Crystals that contain cadmium and their calculated band gap and effective electron mass

The table below lists the band gap and effective electron mass of 9 crystals that contain cadmium, calculated with LAK in VASP. The calculations were performed on crystal structures that had first been relaxed with r2SCAN. Unlike the other columns, the mean atomic mass is not calculated but is determined by the formula alone.

| crystal | structure | band gap (eV) | electron mass (mₑ) | mean atomic mass (u) |
|---|---|---|---|---|
| Zn2Cd3HgTe6 | Cm | 0.95 | 0.090 | 120 |
| Cd6Te4SeS | Cm | 0.96 | 0.115 | 108 |
| Cd4TeSe3 | Cm | 1.10 | 0.116 | 102 |
| Cd12TeSe2S9 | P31m | 1.21 | 0.162 | 80 |
| ScAlCdTe4 | I-4 | 1.61 | 0.457 | 99 |
| Zn2CdTe3 | Cmc2_1 | 1.79 | 0.116 | 104 |
| Mg2CdWO6 | Imm2 | 2.08 | 0.511 | 44 |
| Mg3CdO4 | Pm-3m | 2.13 | 0.294 | 31 |
| CdGe2SnO7 | C2 | 2.82 | 0.277 | 44 |

Among these crystals, the effective electron mass is largest for Mg2CdWO6 (0.511 mₑ) and smallest for Zn2Cd3HgTe6 (0.090 mₑ). As a general tendency, rather than a rule, the crystals with a higher mean atomic mass are those with a smaller effective electron mass. Compared with CdGe2SnO7, ScAlCdTe4 has the higher mean atomic mass (99 u against 44 u) and nevertheless the larger effective electron mass (0.457 mₑ against 0.277 mₑ), contrary to the tendency.